Minimum optical phonon frequency, band gap and maximum zone-centre phonon frequency without LO shift across crystals that contain chlorine

This page collects 7 crystals that contain chlorine together with their minimum optical phonon frequency, band gap and maximum zone-centre phonon frequency without LO shift, which we calculated with vdW-DF-C09 using SIESTA 5.4.2.

| crystal | structure | min. optical phonon at Γ (cm⁻¹) | band gap (eV) | max. phonon at Γ, no LO shift (cm⁻¹) |
|---|---|---|---|---|
| SrHgCl3 | R3c | -183 | 0.00 | 200 |
| AgBiCl4 | C2/m | 23 | 1.44 | 240 |
| CaCl2 | Pnnm | 58 | 5.33 | 250 |
| AuCl | P4_2/ncm | 25 | 1.74 | 341 |
| MgCl2 | Pnnm | 91 | 4.86 | 333 |
| RbCdCl3 | cubic perovskite | 38 | 1.76 | 260 |
| CsCdCl3 | cubic perovskite | 41 | 1.72 | 244 |

CaCl2 shows the largest band gap in this set, 5.33 eV, and SrHgCl3 the smallest, 0.00 eV. There is a general tendency for the band gap to be larger in crystals whose minimum optical phonon frequency is higher, with some exceptions. One exception to this is MgCl2, which has a higher minimum optical phonon frequency than CaCl2 (91 cm⁻¹ against 58 cm⁻¹), yet its band gap of 4.86 eV is smaller than the 5.33 eV of CaCl2.

The phonon frequencies below follow the usual convention of writing imaginary values as negative ones, which means that a structure with a negative entry is not stable in this form.